Here we compare 14 point defects in crystals that contain germanium by their distance to the site's neighbours and change in volume per atom. The values are not measured but calculated, with GFN1-xTB in tblite.

| crystal | crystal structure | defect | mean distance to neighbours (Å) | change in volume (%) |
|---|---|---|---|---|
| GeSn | P3m1 | 25% In, +1% biaxial strain in the (0001) plane | 2.7467 | 0.160 |
| Ge5Sn3 | P3m1 | 8.33% In | 2.6953 | −0.913 |
| Si6Ge5Sn | Cm | Bi-doped, cell of 24 atoms | 2.6927 | 1.961 |
| SiGe2Sn | Pm | Bi-doped, cell of 24 atoms | 2.6863 | 3.089 |
| Si4Ge3C | P-43m | Pb-doped, cell of 32 atoms | 2.6674 | 1.917 |
| SiGeSn2 | R-3m | 25% Ga | 2.6381 | 0.402 |
| SiGe4 | I-4m2 | 6.25% Al | 2.5083 | 0.984 |
| SiGe7 | P-43m | P-doped, cell of 64 atoms | 2.5078 | −0.084 |
| Si3Ge | Cmcm | Al-doped, +2.4% biaxial strain in the (010) plane, cell of 32 atoms | 2.4839 | 0.686 |
| SiGe3 | P3m1 | Al-doped, cell of 32 atoms | 2.4748 | 0.670 |
| Si2Ge3Sn | P3m1 | 8.33% P | 2.4730 | −1.370 |
| Ge | diamond | 3.12% N | 2.3132 | −2.696 |
| SiGe4C5 | Cm | Bi-doped, cell of 30 atoms | 2.2644 | 2.365 |
| GeC | P6_3mc | Sb-doped, cell of 36 atoms | 2.2561 | 1.605 |

Ordering the crystals by distance to the site's neighbours does not bring any evident order to their change in volume per atom. If we separate the 6 crystals that contain tin from the rest, we find a mean distance to the site's neighbours of 2.6553 Å for them and of 2.4345 Å for the others. The largest distance to the site's neighbours in the table belongs to GeSn with 25% In, at 2.7467 Å, and the smallest to Sb-doped GeC, at 2.2561 Å.